# Band gap and formation energy computed for crystals that contain cadmium

The table below lists the band gap and formation energy of 11 crystals that contain cadmium, all calculated with PBE in GPAW 26.7.0.

```
crystal      structure  band gap (eV)  formation energy (eV/atom)
CdTiO3             R3c          2.555                      -2.216
Mg5CdTe5Se        P31m          1.982                      -0.857
LaTlCdMoO6       F-43m          1.841                      -1.819
MgCdSeS            R3m          1.613                      -0.975
Mg3Cd3Te5Se         Cm          1.347                      -0.700
ZnCd3S4           Amm2          1.109                      -0.683
Mg2Cd2TeSe3       P3m1          0.929                      -0.849
Cd4TeSe3          Pmm2          0.350                      -0.580
Mg3CdCu2Te6         Pm          0.000                      -0.459
ZnAlCd            P4mm          0.000                       0.095
CdP2              Pa-3          0.000                       0.165
```

At one end of the range sits CdP2, whose formation energy is 0.165 eV/atom, and at the other end sits CdTiO3, with -2.216 eV/atom. On the whole, crystals with a higher formation energy tend to have a smaller band gap, although the trend is not without exceptions. A counterexample is Mg5CdTe5Se, whose formation energy (-0.857 eV/atom) is higher than that of LaTlCdMoO6 (-1.819 eV/atom) but whose band gap (1.982 eV) is larger than the value for LaTlCdMoO6 (1.841 eV). Although the formation energy is almost identical for Mg5CdTe5Se (-0.857 eV/atom) and Mg2Cd2TeSe3 (-0.849 eV/atom), the band gap is 1.982 eV for the former and 0.929 eV for the latter.